Below are 13 crystals of three elements. The band gap, effective hole mass and effective electron mass in the table come from LDA (VWN) calculations run in FLEUR. The crystal structures were relaxed with PBEsol beforehand, and these calculations use those geometries. The mean atomic mass is not a calculated result. It follows directly from the chemical formula. Measured band gaps are usually larger than those calculated with LDA (VWN).

```
crystal,band gap (eV),hole mass (mₑ),mean atomic mass (u),electron mass (mₑ)
GaBiO3 (P6_3/mmc),1.34,1.264,65.34,0.30
SrZrO3 (R3m),3.43,1.320,45.37,0.66
MgBeSe2 (R-3m),0.89,0.416,47.81,0.31
Na3AuO (Pm-3m),1.00,0.618,56.39,0.23
Al3SbAs2 (P3m1),0.55,0.214,58.76,0.09
ZrHf3O8 (Amm2),4.22,1.197,62.89,0.81
HfSiC2 (P3m1),1.16,0.864,57.65,0.33
AlBi3O6 (R3),2.17,1.617,74.99,1.26
KYTe2 (R-3m),1.09,0.311,95.80,0.46
Al3As2P (P3m1),1.29,0.261,43.63,0.32
AlBiO3 (R3m),2.45,1.391,56.79,0.30
LaTaO4 (P-4m2),1.92,3.509,63.98,0.81
LiBC (P6_3/mmc),0.79,0.618,9.92,0.18
```

There is a tendency for the band gap to be larger where the effective hole mass is larger. An exception to this is LaTaO4 compared with ZrHf3O8. Its effective hole mass is larger (3.509 mₑ against 1.197 mₑ), and still its band gap (1.92 eV) is smaller than that of ZrHf3O8 (4.22 eV).

Al3SbAs2 sits at the low end with an effective hole mass of 0.214 mₑ, and LaTaO4 at the high end with 3.509 mₑ. The 7 crystals that contain oxygen have a mean effective hole mass of 1.559 mₑ, against 0.447 mₑ for the rest.